Minimum direct gaps computed for crystals of two elements

Below are calculated values of the minimum direct gaps for 12 crystals of two elements, obtained with G0W0@PBE in ABINIT. All structures were relaxed with rev-vdW-DF2 before these calculations. The column of mean atomic masses is derived from the formulas, not from the calculations.

```
crystal            minimum direct gap (eV)  mean atomic mass (u)
BAs (zinc blende)                     4.11                  42.9
BN (P6_3/mmc)                         4.90                  12.4
GaN (zinc blende)                     2.59                  41.9
HgBr2 (P4_2/nmc)                      2.36                 120.1
PbI2 (P6_3mc)                         3.11                 153.7
HfSe2 (CdI2 type)                     2.31                 112.1
SiC (zinc blende)                     5.58                  20.0
BN (rock salt)                        6.71                  12.4
BN (NiAs type)                        5.87                  12.4
HgCl2 (P4_2/nmc)                      2.93                  90.5
WSe2 (P6_3/mmc)                       2.01                 113.9
BN (P-6m2)                            5.87                  12.4
```

There is a general tendency for the mean atomic mass to be lower where the minimum direct gap is larger. PbI2 and HfSe2 go against this tendency: with a minimum direct gap of 3.11 eV, PbI2 exceeds HfSe2 (2.31 eV) in this respect, yet its mean atomic mass, 153.7 u, is higher than that of HfSe2, 112.1 u. BN (rock salt) stands out with the largest minimum direct gap, 6.71 eV, whereas the smallest value, 2.01 eV, is found for WSe2. The mean minimum direct gap is 5.49 eV among the 5 crystals that contain boron and 2.98 eV among those that do not.